Table of point defects in crystals that contain nitrogen with gap between filled and empty levels and maximum atomic spin moment

The numbers below are calculated, not measured: gap between filled and empty levels and maximum atomic spin moment for 14 point defects in crystals that contain nitrogen, obtained with r2SCAN in VASP 6.6.1. The crystal structures were relaxed beforehand with PBEsol, not with the method used for these values.

| crystal | crystal structure | defect | gap between filled and empty levels (eV) | max. spin moment of an atom (μB) |
|---|---|---|---|---|
| YScGa4N6 | Cm | 25% Zn | 0.000 | 0.24 |
| SiGe2Sn3N8 | Pm | In-doped, cell of 28 atoms | 0.000 | 0.21 |
| ScInN2 | R-3m | Pb-doped, cell of 28 atoms | 0.000 | 0.16 |
| Li3N | P6/mmm | N vacancy, cell of 31 atoms | 0.000 | 0.04 |
| InAlN2 | R3m | C-doped, cell of 28 atoms | 0.000 | 0.25 |
| Na2LiN3O6 | Imm2 | Na vacancy, cell of 23 atoms | 0.360 | 0.23 |
| Si3Ge3N8 | R3 | Ge vacancy, cell of 27 atoms | 0.437 | 0.57 |
| B2PN | Cm | P vacancy (site 2 of 3), cell of 35 atoms | 0.598 | 0.33 |
| Sr2BBrN2 | R-3m | Sr vacancy, cell of 23 atoms | 0.644 | 0.35 |
| Al3BN4 | P-42m | Al vacancy (site 2 of 2), +2.4% biaxial strain in the (001) plane, cell of 31 atoms | 0.659 | 0.47 |
| AlN | wurtzite | C-doped, cell of 36 atoms | 0.794 | 0.31 |
| AlBN2 | P3m1 | Al vacancy, −1% biaxial strain in the (0001) plane, cell of 35 atoms | 0.873 | 0.56 |
| Si3N4 | P6_3/m | close pair of C dopants, cell of 28 atoms | 1.260 | 0.42 |
| LiH2N | I-4 | 25% C | 2.083 | 0.42 |

On the whole, maximum atomic spin moment and gap between filled and empty levels rise together here. Where the maximum atomic spin moment is larger, the gap between filled and empty levels is usually larger as well. The Ge vacancy in Si3Ge3N8 and C-doped AlN go against the trend. The maximum atomic spin moment is larger for the Ge vacancy in Si3Ge3N8 (0.57 μB versus 0.31 μB), but the gap between filled and empty levels of the Ge vacancy in Si3Ge3N8 (0.437 eV) is smaller than that of C-doped AlN (0.794 eV). C-doped InAlN2 and the Na vacancy in Na2LiN3O6 are also an exception. The maximum atomic spin moment of C-doped InAlN2 (0.25 μB) is larger than that of the Na vacancy in Na2LiN3O6 (0.23 μB), and still the gap between filled and empty levels of C-doped InAlN2 (0.000 eV) is smaller than the 0.360 eV of the Na vacancy in Na2LiN3O6.